The table below lists the elastic constant C13 and shear modulus of 12 crystals that contain antimony, calculated with PBE in the unnamed code.

| crystal | structure | C13 (GPa) | shear modulus (GPa) |
|---|---|---|---|
| MgGa2Sb2 | R-3m | 25 | 21.2 |
| KSbS2 | R-3m | 24 | 23.9 |
| GaIn2SbAs2 | P3m1 | 24 | 24.9 |
| InBSb2 | P-4m2 | 39 | 25.8 |
| La4BiSb | I4mm | 31 | 27.4 |
| AlGa3Sb4 | P-4m2 | 31 | 28.1 |
| Al2SbAs | P-4m2 | 41 | 33.5 |
| Al2SbP | P3m1 | 30 | 34.8 |
| Al4SbAs2P | P-42m | 47 | 37.9 |
| InBSbP | R3m | 31 | 44.3 |
| V2MnCoSb2 | R3m | 120 | 58.9 |
| Li2TaSbO6 | R-3 | 100 | 102.5 |

The highest shear modulus in the table belongs to Li2TaSbO6, at 102.5 GPa, while the lowest is that of MgGa2Sb2, at 21.2 GPa. The elastic constant C13 and the shear modulus tend to increase together: crystals with a higher elastic constant C13 mostly show a higher shear modulus. Compared with Al2SbP, InBSb2 has the higher elastic constant C13 (39 GPa against 30 GPa) and nevertheless the lower shear modulus (25.8 GPa against 34.8 GPa), contrary to the tendency. A further exception is found for Al2SbAs and InBSbP. Although Al2SbAs has the higher elastic constant C13 (41 GPa against 31 GPa), its shear modulus of 33.5 GPa is lower than that of InBSbP, which is 44.3 GPa.